**Computed mean nearest-neighbour distance, Fermi velocity and density of states near the Fermi level for crystals that contain boron**

The table lists the calculated mean nearest-neighbour distance, Fermi velocity and density of states near the Fermi level of 9 crystals that contain boron, obtained with optB88-vdW in VASP. The mean atomic mass is not computed but derived from the chemical formula.

```
crystal  structure  mean nearest-neighbour distance (Å)  mean atomic mass (u)  mean Fermi velocity (×10⁵ m/s)  DOS within 0.2 eV of the Fermi level (states/eV per atom)
AlBPN         Pmm2                               1.7961                    21                             7.9                                                       0.18
LiB       P6_3/mmc                               1.9347                     9                             5.7                                                       0.15
PtB       P6_3/mmc                               1.9908                   103                             6.0                                                       0.39
BSbN2        P-6m2                               1.9912                    40                             4.6                                                       0.47
AgB       P6_3/mmc                               2.0534                    59                             6.0                                                       0.23
MgB       P6_3/mmc                               2.0673                    18                            10.1                                                       0.25
LaB2        P6/mmm                               2.2428                    54                             5.0                                                       0.59
Hf2BC         R-3m                               2.3480                    95                             5.8                                                       0.40
HfB      rock salt                               2.4180                    95                             6.7                                                       0.57
```

The crystals with a higher density of states near the Fermi level mostly also have a larger mean nearest-neighbour distance. One exception is PtB, whose density of states near the Fermi level (0.39 states/eV per atom) is higher than that of AgB (0.23 states/eV per atom) while its mean nearest-neighbour distance (1.9908 Å) is smaller than that of AgB (2.0534 Å).